## Table of minimum direct gaps for crystals of three elements

This table gives calculated minimum direct gaps for 10 crystals of three elements. The method is RPBE+U, and the calculations were done in VASP 6.6.1. The crystal structures were relaxed beforehand with PBEsol. The mean atomic mass is not a calculated result. It follows from the chemical formula.

```
crystal,structure,mean atomic mass (u),minimum direct gap (eV)
ScBO3,R-3c,20.8,4.36
MnSnO3,R3c,44.3,0.88
ZnSnO3,R3c,46.4,1.78
LuBO3,R-3c,46.8,5.66
HfTiO4,I-4m2,48.4,3.17
HfGeO4,I-4m2,52.5,3.42
ZrHfO4,I-4m2,55.6,4.40
LiYSe2,R-3m,63.4,2.70
SnPbO3,R3c,74.8,2.37
TiPb3O5,I4/mcm,83.3,1.81
```

Knowing the minimum direct gap of a crystal here says little about its mean atomic mass. The minimum direct gap alone does not settle the mean atomic mass. ScBO3 and ZrHfO4 are close in minimum direct gap (4.36 eV, 4.40 eV) yet differ clearly in mean atomic mass (20.8 u, 55.6 u). At one end of the minimum direct gap column stands LuBO3 with 5.66 eV. At the other end stands MnSnO3 with 0.88 eV.